**Results for crystals of space group I4/mmm: volume per atom, elastic constant C11 and Young's modulus**

This table collects the volume per atom, elastic constant C11 and Young's modulus of 11 crystals of space group I4/mmm. The values come from SevenNet-l3i5 calculations carried out in SevenNet.

```
crystal     volume per atom (Å³)  C11 (GPa)  Young's modulus (GPa)
Cs2RbBr3                    48.5      14.46                    8.5
Cs2RbCl3                    42.5      14.04                    9.6
Cs2RbF3                     27.2      35.33                   27.9
Ag8Sn                       18.7     103.91                   40.3
NbPt8                       15.9     315.32                  148.8
Co2Pt3Si10                  14.7     202.86                   64.7
Ni2RuSi6                    13.9     202.31                   75.0
CoIrRu2                     13.4     358.01                  248.6
Hf3C2N                      12.3     457.19                  388.4
CoCu2                       11.6     297.12                  144.0
HfCr2CN2                    10.3     445.17                  348.0
```

The Young's modulus and the elastic constant C11 broadly increase together across the table. Compare Cs2RbCl3 and Cs2RbBr3. The Young's modulus is higher for Cs2RbCl3 (9.6 GPa) than for Cs2RbBr3 (8.5 GPa), while the elastic constant C11 is lower for Cs2RbCl3 (14.04 GPa) than for Cs2RbBr3 (14.46 GPa). Averaged over the 3 crystals that contain rubidium, the elastic constant C11 is 21.28 GPa. The remaining crystals average 297.74 GPa.